**Table of distance to the site's neighbours, maximum gap near the Fermi level and change in volume per atom for antimony-doped crystals**

The following entries cover 10 antimony-doped crystals. Their distance to the site's neighbours, maximum gap near the Fermi level and change in volume per atom are calculated values, obtained with PBEsol in VASP 6.6.1.

```
crystal	crystal structure	defect	mean distance to neighbours (Å)	max. gap near the Fermi level (eV)	change in volume (%)
Mg3ZnSn2O8	R-3m	Sb-doped, cell of 28 atoms	1.99	0.69	0.79
Si3Ge2SnN8	Pm	Sb-doped, cell of 28 atoms	2.06	1.62	3.41
Si3SnO8	Cmmm	Sb-doped, cell of 24 atoms	2.07	1.38	9.27
Mg2SiGeN4	P2_1	Sb-doped, cell of 32 atoms	2.07	2.42	4.26
MgZnO2	P4/mmm	Sb-doped, cell of 32 atoms	2.28	0.96	6.01
CdP2	Pna2_1	Sb-doped, cell of 24 atoms	2.48	1.25	3.09
Ag3AsS3	R3c	Sb-doped, cell of 28 atoms	2.49	0.75	1.25
NaS	P6_3/mmc	Sb-doped, +1% biaxial strain in the (0001) plane, cell of 32 atoms	2.51	0.47	1.58
Si	diamond	Sb-doped, cell of 32 atoms	2.57	0.36	1.41
Zn2BeHgTe4	Pmm2	Sb-doped, cell of 32 atoms	2.58	0.66	-0.38
```

The maximum gap near the Fermi level is largest for Sb-doped Mg2SiGeN4 and smallest for Sb-doped Si, the two values being 2.42 eV and 0.36 eV. Crystals with a larger maximum gap near the Fermi level tend to have a larger change in volume per atom as well, although the relation is not strict. One exception is Sb-doped Mg3ZnSn2O8: its maximum gap near the Fermi level of 0.69 eV is larger than the 0.47 eV of Sb-doped NaS, but its change in volume per atom, 0.79 %, is smaller than that of Sb-doped NaS, 1.58 %. A mean maximum gap near the Fermi level of 1.45 eV is found for the 4 crystals that contain silicon, and one of 0.80 eV for the remainder.